**The defect formation energy and density of states near the Fermi level of point defects in crystals that contain copper**

This table covers 9 point defects in crystals that contain copper. The defect formation energy and density of states near the Fermi level shown for each were computed with PBE, and the runs were done in VASP.

| crystal | crystal structure | defect | defect formation energy (eV) | DOS within 0.4 eV of the Fermi level (states/eV per atom) |
|---|---|---|---|---|
| Cu2MoSnS6 | R3 | Mo-on-Cu antisite (3-fold site), cell of 30 atoms | -0.5 | 0.45 |
| MgCuAs | P4/nmm | As vacancy, cell of 23 atoms | 1.9 | 0.16 |
| Cu2SeO | P-4m2 | O interstitial, cell of 33 atoms | -0.1 | 0.40 |
| Cu2Sb | P4/nmm | N interstitial, cell of 25 atoms | 2.7 | 0.33 |
| Al7Cu | R-3m | Al vacancy (site 3 of 4), cell of 31 atoms | 0.7 | 0.39 |
| Al4CuPt | I422 | Al-on-Cu antisite, cell of 24 atoms | 0.4 | 0.37 |
| Al6Cu2Ru | P-3m1 | Cu vacancy, cell of 35 atoms | 1.0 | 0.37 |
| AlNiCu | P3m1 | Al-on-Ni antisite, cell of 27 atoms | -0.5 | 0.53 |
| CuAg5Sn2 | Pmm2 | Sn vacancy (site 1 of 2), cell of 31 atoms | 1.1 | 0.30 |

On the whole, a higher density of states near the Fermi level goes with a lower defect formation energy, but not in every case. Compare the N interstitial in Cu2Sb and the As vacancy in MgCuAs. The density of states near the Fermi level is higher for the N interstitial in Cu2Sb (0.33 states/eV per atom against 0.16 states/eV per atom), but the defect formation energy of the N interstitial in Cu2Sb is higher (2.7 eV against 1.9 eV), contrary to the trend. Defects are taken as neutral, and atoms removed or added are exchanged with the pure elements.